## Crystals of three elements: band gap, effective electron mass and effective hole mass

We use VASP 6.6.1 with HLE16 to calculate the band gap, effective electron mass and effective hole mass of 11 crystals of three elements. The table shows the results. The calculations use crystal structures that we relax beforehand with HSE06.

```
crystal      structure  band gap (eV)  electron mass (mₑ)  hole mass (mₑ)
BaPb3O4           I4mm            3.1                2.00             3.3
BeGeN2           I-42d            4.1                0.38             0.6
Si3Sn3N8          Imm2            1.9                0.24             0.8
CdCu2I4          I-42m            2.8                0.62             1.1
Ge3Sn3N8          Imm2            0.8                0.14             0.9
BePbN2           I-42d            0.7                0.15             0.3
ZnHgSe2         Pna2_1            1.1                0.12             0.3
Ag2SiSe3        Cmc2_1            1.5                0.28             1.1
TiNiGe    half-Heusler            0.5                0.78             1.1
CdAg2I4          I-42m            3.3                0.59             1.3
B4SbP3           I-42m            1.5                0.35             0.3
```

Crystals with a larger effective electron mass tend to have a larger effective hole mass as well. The trend breaks for B4SbP3 and Ge3Sn3N8. Although the effective electron mass of B4SbP3 is larger (0.35 mₑ, compared with 0.14 mₑ for Ge3Sn3N8), the effective hole mass of B4SbP3 is smaller (0.3 mₑ, compared with 0.9 mₑ).